Table lists 12 crystals of space group Imm2 with formation energy, net spin moment per atom and mean nearest-neighbour distance, calculated with PBEsol in VASP.

| crystal | formation energy (eV/atom) | net moment per atom (μB) | mean nearest-neighbour distance (Å) |
|---|---|---|---|
| EuAl2In2 | -0.249 | 1.391 | 2.810 |
| SrEuSi3Ge | -0.525 | 1.133 | 2.601 |
| RbDyPdO3 | -1.804 | 0.833 | 2.128 |
| Co2NiCu2 | 0.123 | 0.757 | 2.429 |
| Ni2PdPt2 | -0.002 | 0.484 | 2.527 |
| ZnFe2Co3O8 | -1.239 | 0.357 | 1.906 |
| Co5NiSi3Ge3 | -0.275 | 0.190 | 2.426 |
| HfTiTaO6 | -3.048 | 0.111 | 2.106 |
| LaTiAl2O6 | -3.095 | 0.100 | 1.942 |
| Zr2TaRuO8 | -2.719 | 0.083 | 2.012 |
| HfTi2TaO8 | -3.173 | 0.081 | 1.984 |
| BaSrNiO3 | -2.124 | 0.025 | 2.128 |

Crystals with a higher formation energy mostly have a larger mean nearest-neighbour distance as well. Counterexample: formation energy of ZnFe2Co3O8 is higher than that of HfTiTaO6 (-1.239 eV/atom, -3.048 eV/atom), yet the mean nearest-neighbour distance of ZnFe2Co3O8 is smaller (1.906 Å, 2.106 Å).